# Comparison of crystals that contain fluorine by elastic constant C33, mean nearest-neighbour distance and elastic constant C13

All values below come from optB88-vdW calculations in SIESTA 5.4.2 and give the elastic constant C33, mean nearest-neighbour distance and elastic constant C13 of 8 crystals that contain fluorine.

```
crystal          C33 (GPa)  mean nearest-neighbour distance (Å)  C13 (GPa)
AlF3 (R-3c)         182.64                                1.832       35.4
GaF3 (R-3c)         148.16                                1.927       53.0
InF3 (R-3c)          83.19                                2.109       46.4
SrPbF4 (R-3m)       116.22                                2.513       62.9
BaSrF4 (R-3m)       117.46                                2.534       56.0
CaCdPF (P4/nmm)      82.99                                2.556       41.2
Sr2NF (R-3m)         93.09                                2.621       35.5
CdPbPF (P4/nmm)      68.06                                2.661       40.8
```

At the top in mean nearest-neighbour distance stands CdPbPF with 2.661 Å, at the bottom AlF3 with 1.832 Å. Across the table, mean nearest-neighbour distances and elastic constants C33 mostly move in opposite directions. Exceptions exist, among them BaSrF4 and InF3. The mean nearest-neighbour distance of BaSrF4 is larger (2.534 Å versus 2.109 Å), while its elastic constant C33 is higher (117.46 GPa versus 83.19 GPa). Going down the group, each step increases the mean nearest-neighbour distance: AlF3 1.832 Å, GaF3 1.927 Å, InF3 2.109 Å.